Log entry: effective hole mass, effective electron mass and minimum direct gap of crystals that contain antimony

Table of effective hole mass, effective electron mass and minimum direct gap for 6 crystals that contain antimony. The calculations were done in VASP 6.6.1 with HLE16. The structures used here were relaxed with r2SCAN first. The mean atomic mass is not a calculated result. It follows directly from the formula.

| crystal | structure | hole mass (mₑ) | mean atomic mass (u) | electron mass (mₑ) | minimum direct gap (eV) |
|---|---|---|---|---|---|
| Al6SbAsP4 | C222 | 0.37 | 40 | 0.320 | 2.154 |
| Al4SbAs2P | R3m | 0.32 | 51 | 0.163 | 1.120 |
| Ga6SbAsP4 | C222 | 0.21 | 62 | 0.104 | 1.276 |
| LiScRhSb | F-43m | 0.38 | 69 | 0.511 | 0.984 |
| LiLuRhSb | F-43m | 0.17 | 102 | 0.274 | 0.480 |
| Hf2AlPt2Sb | I-42d | 0.84 | 149 | 0.796 | 0.821 |

The effective hole mass of Hf2AlPt2Sb is largest in the table at 0.84 mₑ, while that of LiLuRhSb is smallest at 0.17 mₑ. On the whole, crystals with a larger effective hole mass also have a larger effective electron mass, though not every pair follows this. Compare Al4SbAs2P with LiLuRhSb: effective hole mass is 0.32 mₑ and 0.17 mₑ, effective electron mass is 0.163 mₑ and 0.274 mₑ. So Al4SbAs2P has the larger effective hole mass but the smaller effective electron mass. On average, the effective hole mass is 0.51 mₑ for the 3 crystals that contain aluminium and 0.25 mₑ for the others.